**Log entry: density and volume per atom of crystals of three elements**

The numbers in this table are calculated, not measured: density and volume per atom for 13 crystals of three elements, from LDA runs in GPAW.

| crystal | structure | density (g/cm³) | volume per atom (Å³) |
|---|---|---|---|
| TiGeO4 | I-4m2 | 4.72 | 10.8 |
| HfWO4 | P2_1/c | 10.27 | 11.5 |
| Hf2GeN4 | R3m | 9.67 | 11.9 |
| YCo2Si2 | I4/mmm | 6.28 | 13.9 |
| Mg2Cu3Au | R-3m | 8.28 | 14.6 |
| Si3Ge4C | Pm | 4.41 | 18.2 |
| ZrTiS4 | P-4m2 | 4.04 | 18.3 |
| Ta4Ge3C | P-43m | 9.77 | 20.3 |
| NaCuTe | P4/nmm | 5.66 | 21.0 |
| PtBiSe | P2_13 | 12.27 | 21.8 |
| Al3InAs4 | P-43m | 4.38 | 23.5 |
| Al3BSb4 | P-4m2 | 4.72 | 25.4 |
| Ga2InSb3 | I-4m2 | 5.81 | 29.5 |

The volume per atom runs from 10.8 Å³ for TiGeO4 up to 29.5 Å³ for Ga2InSb3. We see no clear connection between volume per atom and density for these crystals. Mean atomic mass divided by volume per atom gives the density. In u and Å³, a factor of 1.6605 converts this to g/cm³.